The table below lists the formation energy, elastic constant C44 and mean nearest-neighbour distance of 17 crystals that contain rubidium, calculated with PET-MAD-S 1.6 in UPET.

| crystal | structure | formation energy (eV/atom) | C44 (GPa) | mean nearest-neighbour distance (Å) |
|---|---|---|---|---|
| Rb5AuSe3 | P-62m | −0.988 | 0.26 | 3.06 |
| Cs3RbLi2In2I12 | R3m | −1.406 | 3.50 | 3.16 |
| Cs2Rb2PBr | R-3m | −0.892 | 4.28 | 3.48 |
| Cs3Rb2Cl5 | P4/mmm | −2.243 | 6.13 | 3.50 |
| Rb4PCl | P-6m2 | −0.874 | 7.81 | 3.36 |
| Rb3SiH7 | P4/mbm | −0.219 | 8.05 | 2.06 |
| Rb2LiBiCl6 | P4/mmm | −1.759 | 8.13 | 2.80 |
| RbCu4Te3 | P4/mmm | −0.314 | 8.27 | 2.74 |
| CsRbInAgI6 | F-43m | −1.167 | 8.81 | 3.19 |
| Rb2CuBiCl6 | P4/mmm | −1.439 | 9.73 | 2.74 |
| Rb2CuBiF6 | P4/mmm | −2.412 | 11.66 | 2.35 |
| RbNaF2 | P4/mmm | −2.760 | 12.15 | 2.65 |
| RbAgS | P4/nmm | −0.766 | 12.87 | 2.93 |
| CsRbSnF6 | P3m1 | −3.019 | 14.58 | 2.21 |
| RbKZrF6 | P-3m1 | −3.698 | 15.53 | 2.19 |
| RbWAs2F | P4/mmm | −0.589 | 48.57 | 2.53 |
| CsRbMg2F6 | P4/mmm | −3.520 | 52.13 | 2.22 |

There is a general tendency for the mean nearest-neighbour distance to be smaller in crystals whose elastic constant C44 is higher, with some departures. One departure from the trend: RbAgS has a higher elastic constant C44 than Rb3SiH7 (12.87 GPa versus 8.05 GPa), while its mean nearest-neighbour distance is larger (2.93 Å versus 2.06 Å). With elastic constants C44 of 8.05 GPa and 8.13 GPa, Rb3SiH7 and Rb2LiBiCl6 hardly differ in this respect, whereas their mean nearest-neighbour distances of 2.06 Å and 2.80 Å do.